### Table of density, elastic constant C33 and volume per atom for crystals of two elements

We now look at 13 crystals of two elements. Their density, elastic constant C33 and volume per atom, as given below, come from optB88-vdW calculations carried out in CP2K. The mean atomic mass is not a calculated result. It follows directly from the chemical formula.

| crystal | structure | density (g/cm³) | mean atomic mass (u) | C33 (GPa) | volume per atom (Å³) |
|---|---|---|---|---|---|
| TaN | NiAs type | 15.0 | 97 | 799.4 | 10.808 |
| GaN | wurtzite | 5.8 | 42 | 354.5 | 11.892 |
| WO3 | P4/nmm | 6.9 | 58 | 197.4 | 13.973 |
| WP | WC type | 12.1 | 107 | 505.9 | 14.778 |
| TaP | WC type | 11.0 | 106 | 416.1 | 16.043 |
| NbP | I4_1md | 6.3 | 62 | 260.3 | 16.205 |
| NbP | WC type | 6.3 | 62 | 378.0 | 16.310 |
| NbMo3 | P4/mmm | 9.6 | 95 | 421.9 | 16.462 |
| TaAs | I4_1md | 11.9 | 128 | 231.7 | 17.804 |
| PdTe | NiAs type | 8.5 | 117 | 128.9 | 22.893 |
| SnS2 | CdI2 type | 4.3 | 61 | 33.0 | 23.499 |
| InS | R3m | 4.5 | 73 | 36.7 | 27.135 |
| SnSe2 | CdI2 type | 5.6 | 92 | 27.5 | 27.349 |

There is a general tendency for the density to be higher in crystals whose elastic constant C33 is higher. Not every pair follows this. Although GaN has a higher elastic constant C33 than PdTe (354.5 GPa against 128.9 GPa), its density is lower (5.8 g/cm³ against 8.5 g/cm³).